# Calculated formation energy and elastic constant C33 of crystals of space group P-6m2

The formation energy and elastic constant C33 given here for 13 crystals of space group P-6m2 are results of rVV10 calculations run in the unnamed code.

\begin{tabular}{lrr}
\hline
crystal & formation energy (eV/atom) & C33 (GPa) \\
\hline
NbMoS4 & -1.05 & 60.2 \\
TaWS4 & -1.01 & 60.4 \\
NbWMo2S8 & -0.99 & 58.8 \\
NbReMo2S8 & -0.86 & 62.9 \\
NbWSe4 & -0.62 & 58.5 \\
ZrWTe2S2 & -0.61 & 54.1 \\
WMo3Se8 & -0.56 & 55.2 \\
NbSbS4 & -0.54 & 45.3 \\
NbW3Se8 & -0.54 & 57.6 \\
TaSbS4 & -0.52 & 47.1 \\
GaTlSeS & -0.35 & 43.0 \\
NbWTe4 & -0.16 & 47.0 \\
GePbC2 & 1.59 & 25.9 \\
\hline
\end{tabular}

In general, the elastic constant C33 is lower where the formation energy is higher. The tendency does not hold for NbReMo2S8 and NbMoS4. Although NbReMo2S8 has a higher formation energy, -0.86 eV/atom against -1.05 eV/atom, its elastic constant C33 of 62.9 GPa is higher than the 60.2 GPa of NbMoS4. The mean formation energy is -0.74 eV/atom for the 8 crystals that contain sulfur and -0.06 eV/atom for the others.